VASP was used with PBEsol to calculate formation energy, density of states near the Fermi level, net spin moment per atom and degree of spin polarisation near the Fermi level. The calculations cover 11 crystals that contain cobalt. The table below gives the results.

```
crystal           formation energy (eV/atom)  DOS within 0.2 eV of the Fermi level (states/eV per atom)  net moment per atom (μB)  degree of spin polarisation (%)
Mn5Co3 (I4/mmm)                      -0.0047                                                        1.6                     0.077                             3.05
Al2Co3Pt3 (Fmmm)                     -0.4611                                                        1.1                     0.593                            72.79
CoNi2Cu2 (R-3m)                       0.0136                                                        1.0                     0.524                            64.24
Co2NiCu2 (Immm)                       0.0923                                                        0.9                     0.678                            59.94
CrCo3Si4 (R3)                        -0.5735                                                        0.9                     0.065                             6.48
CoCuAgBi (P3m1)                       0.5611                                                        0.8                     0.244                            36.16
Co3Cu (P-3m1)                         0.0334                                                        0.8                     1.159                            57.07
GaCoSn (I4mm)                         0.0398                                                        0.7                     0.141                             3.52
ZnCo4Ge3 (R3)                        -0.2379                                                        0.7                     0.243                            41.13
Al4CoCu3 (P3m1)                      -0.0054                                                        0.5                     0.117                            23.40
MnCoSeC (Pmn2_1)                      0.0623                                                        0.5                     0.485                            25.85
```

For Co3Cu, the net spin moment per atom is 1.159 μB. No other crystal in the table reaches this value. At the other end, CrCo3Si4 has the smallest net spin moment per atom, 0.065 μB. The degree of spin polarisation near the Fermi level and the net spin moment per atom mostly rise together. Where the degree of spin polarisation near the Fermi level is higher, the net spin moment per atom is usually larger too.

Compare Al2Co3Pt3 with Co3Cu. The degree of spin polarisation near the Fermi level is 72.79 % for Al2Co3Pt3 and 57.07 % for Co3Cu, so it is higher for Al2Co3Pt3. The net spin moment per atom is 0.593 μB for Al2Co3Pt3 and 1.159 μB for Co3Cu, which is smaller for Al2Co3Pt3. A further exception concerns ZnCo4Ge3 and MnCoSeC. Of the two, ZnCo4Ge3 has the higher degree of spin polarisation near the Fermi level: 41.13 % compared with 25.85 %. Yet the net spin moment per atom of ZnCo4Ge3 is smaller than that of MnCoSeC: 0.243 μB compared with 0.485 μB.